Consider the 8 crystals of space group Pm in the table below, whose band gaps have been obtained from PBE calculations run in PySCF 2.15.1. We start from structures that had already been relaxed with PBEsol. Note that the column for the mean atomic mass comes from the formula alone and not from the calculations.

| crystal | mean atomic mass (u) | band gap (eV) |
|---|---|---|
| Ga3AlN4 | 37 | 2.4 |
| Cs2Ag4IBrCl4 | 87 | 2.2 |
| SiGe | 50 | 0.3 |
| GeSnTe2 | 112 | 0.2 |
| Al2In2Sb3As | 90 | 0.0 |
| Si5Ge2C | 37 | 0.0 |
| W2Mo2Si5Ge3 | 76 | 0.0 |
| KAuH2O2 | 45 | 0.0 |

In this set of crystals, knowing the mean atomic mass tells us little about the band gap.